The table lists density of states near the Fermi level and change in volume per atom for 9 point defects in crystals that contain titanium, all calculated with PBE in CP2K.

| crystal | crystal structure | defect | DOS within 0.4 eV of the Fermi level (states/eV per atom) | change in volume (%) |
|---|---|---|---|---|
| Ti4NbN5 | R-3m | 20% O | 0.5 | 0.97 |
| Ti2Al5 | R-3m | 20% Si | 0.7 | −2.65 |
| TiSi | Pnma | 12.5% Ge | 0.4 | 1.10 |
| ZrTiRuN3 | P3m1 | 16.7% S | 0.3 | 12.24 |
| Ti2PtIrSi4 | Pm | 25% Sc | 0.5 | 2.20 |
| HfTiN2 | P4/mmm | 25% P | 0.5 | 13.97 |
| TiMn2 | P6_3/mmc | 25% Hf | 1.3 | 2.71 |
| TiCd | P4/nmm | 25% Pb | 0.8 | 6.84 |
| Ti3InC | Pm-3m | 4.17% Ta | 0.8 | 0.26 |

No clear relation between change in volume per atom and density of states near the Fermi level shows up in this table. Range of density of states near the Fermi level: from 0.3 states/eV per atom for ZrTiRuN3 with 16.7% S up to 1.3 states/eV per atom for TiMn2 with 25% Hf. Among the 3 crystals that contain nitrogen, the mean density of states near the Fermi level comes to 0.4 states/eV per atom, while the others have a mean of 0.8 states/eV per atom.